Volume per atom, density and formation energy in crystals that contain mercury, computed values

This table holds the volume per atom, density and formation energy of 17 crystals that contain mercury. The numbers come from r2SCAN calculations run in the unnamed plane-wave code. No calculation is needed for the mean atomic mass. The formula gives it.

```
crystal              volume per atom (Å³)  density (g/cm³)  formation energy (eV/atom)  mean atomic mass (u)
Na4Zn3HgAs4 (I-42m)                 21.07            5.178                     -0.4583                 65.70
CdHgSn2S4 (P3m1)                    26.77            5.262                     -0.3076                 84.83
Cd3HgTe4 (P-43m)                    35.31            6.162                     -0.4719                131.03
Cd2Hg2TeS3 (P3m1)                   27.99            6.301                     -0.4392                106.22
LiCuHgPbTe4 (I-4)                   32.49            6.316                     -0.3395                123.58
ZnHg4S5 (R3m)                       24.67            6.921                     -0.3567                102.80
HgCN2 (R-3m)                        14.10            7.085                      0.4632                 60.15
NaSrHg2 (Heusler)                   28.35            7.495                     -0.4006                127.95
Hg2SeS (P3m1)                       27.77            7.656                     -0.2331                128.05
Hg4Se3S (P3m1)                      28.68            7.753                     -0.2394                133.92
Hg6Se5S (P3m1)                      28.98            7.784                     -0.2424                135.87
Hg4TeSe3 (P-43m)                    31.01            7.811                     -0.2323                145.86
Mg4Hg3O7 (R-3m)                     11.38            8.453                     -1.7199                 57.93
Hg2PBr (R-3m)                       24.31            8.744                     -0.0402                128.01
HgPbF3 (R3c)                        17.43            8.858                     -1.8068                 92.96
HgPb2H6 (I4/mmm)                    12.56            9.121                      0.4992                 69.00
TiHgPt2 (Heusler)                   16.58           15.989                     -0.4912                159.65
```

HgPb2H6 has the highest formation energy in the table, with 0.4992 eV/atom. HgPbF3 has the lowest formation energy, with -1.8068 eV/atom. Knowing the formation energy of a crystal in this table does not help you guess its density.